## Crystals that contain magnesium: band gap and maximum zone-centre phonon frequency without LO shift

This table contains 13 crystals that contain magnesium. Their band gap and maximum zone-centre phonon frequency without LO shift were computed with r2SCAN in GPAW.

```
crystal	structure	band gap (eV)	max. phonon at Γ, no LO shift (cm⁻¹)
MgIn	CsCl type	0.0	179
Mg3Sb2	P-3m1	0.6	252
KMgSb	P4/nmm	1.8	270
Mg2Ni	antifluorite	0.0	278
MgZn	Fd-3m	0.0	287
KMgAs	P4/nmm	1.8	302
Li2MgPb	Heusler	0.0	322
MgS	wurtzite	4.1	340
Mg3P2	P-3m1	1.7	349
MgIn2S4	spinel	2.2	357
LiMgCd	half-Heusler	0.0	362
MgAlIr2	Heusler	0.0	366
MgCuSeS	P3m1	0.0	373
```

The band gap shows no clear dependence on the maximum zone-centre phonon frequency without LO shift among these crystals. MgIn2S4 and LiMgCd are nearly alike in maximum zone-centre phonon frequency without LO shift (357 cm⁻¹ and 362 cm⁻¹) yet differ clearly in band gap (2.2 eV and 0.0 eV).